Calculated formation energy, mean nearest-neighbour distance and density of states near the Fermi level for crystals of space group Pmmm

For 13 crystals of space group Pmmm, formation energy, mean nearest-neighbour distance and density of states near the Fermi level were calculated with PBEsol using VASP 6.6.1. The results are tabulated below.

<table>
<tr><th>crystal</th><th>formation energy (eV/atom)</th><th>mean nearest-neighbour distance (Å)</th><th>DOS within 0.2 eV of the Fermi level (states/eV per atom)</th></tr>
<tr><td>NbCoNiRu</td><td>-0.2195</td><td>2.60</td><td>0.89</td></tr>
<tr><td>ErZrC4</td><td>0.1030</td><td>1.89</td><td>0.88</td></tr>
<tr><td>Zn2GaInNi4</td><td>-0.2547</td><td>2.49</td><td>0.54</td></tr>
<tr><td>Zr2TiTaSi4</td><td>-0.5312</td><td>2.62</td><td>0.50</td></tr>
<tr><td>HfTaW2Si4</td><td>-0.1442</td><td>2.56</td><td>0.49</td></tr>
<tr><td>TiTaRe2</td><td>-0.2761</td><td>2.68</td><td>0.49</td></tr>
<tr><td>MnZnNiRh</td><td>-0.1922</td><td>2.53</td><td>0.47</td></tr>
<tr><td>Zn4CoCu2Au</td><td>-0.0969</td><td>2.57</td><td>0.45</td></tr>
<tr><td>ZrHf3Si4</td><td>-0.5655</td><td>2.71</td><td>0.43</td></tr>
<tr><td>Ti2Nb2CN3</td><td>-1.4164</td><td>2.15</td><td>0.40</td></tr>
<tr><td>GaIn3P4</td><td>0.1775</td><td>2.70</td><td>0.36</td></tr>
<tr><td>SrCaZrCrO6</td><td>-2.8645</td><td>2.09</td><td>0.35</td></tr>
<tr><td>CdGeB4</td><td>0.5157</td><td>2.06</td><td>0.22</td></tr>
</table>

In this set, the density of states near the Fermi level does not follow the mean nearest-neighbour distance in any clear way. The mean nearest-neighbour distance of NbCoNiRu (2.60 Å) is close to that of Zr2TiTaSi4 (2.62 Å), yet their density of states near the Fermi level differs clearly, 0.89 states/eV per atom against 0.50 states/eV per atom. Some of these crystals exist only on paper, and calculations of this kind cannot show which of them can be made.